12 crystals that contain germanium with their shear modulus, volume per atom and density, calculated with SevenNet-0 in SevenNet 0.13.0.

| crystal | shear modulus (GPa) | volume per atom (Å³) | density (g/cm³) |
|---|---|---|---|
| Si2GeO6 (Cm) | 116.25 | 9.046 | 4.585 |
| MgGeO3 (R32) | 86.24 | 9.973 | 4.826 |
| SiGe4SnN8 (P1) | 78.98 | 11.921 | 5.466 |
| VGeO4 (Cmmm) | 78.19 | 10.053 | 5.164 |
| Zn3Ga2GeO8 (Cm) | 47.89 | 11.154 | 5.702 |
| Ni2SiGe (Pmc2_1) | 35.46 | 12.925 | 7.005 |
| ThCo2Ge2 (P4/nmm) | 26.95 | 16.684 | 9.857 |
| GeS (rock salt) | 26.77 | 20.214 | 4.300 |
| SiGeO4 (I-4) | 23.77 | 16.055 | 2.839 |
| Sc2GeTe4 (Cccm) | 18.25 | 29.834 | 5.351 |
| Si3Ge8Sn3 (Cm) | 14.47 | 25.290 | 4.791 |
| Cu2Ge (antifluorite) | 11.01 | 15.157 | 7.294 |

Si2GeO6 tops the table in shear modulus with 116.25 GPa, and Cu2Ge comes last with 11.01 GPa. Where shear modulus is higher, volume per atom is mostly smaller. GeS and Cu2Ge go against this. GeS has the higher shear modulus (26.77 GPa against 11.01 GPa) but a larger volume per atom (20.214 Å³ against 15.157 Å³).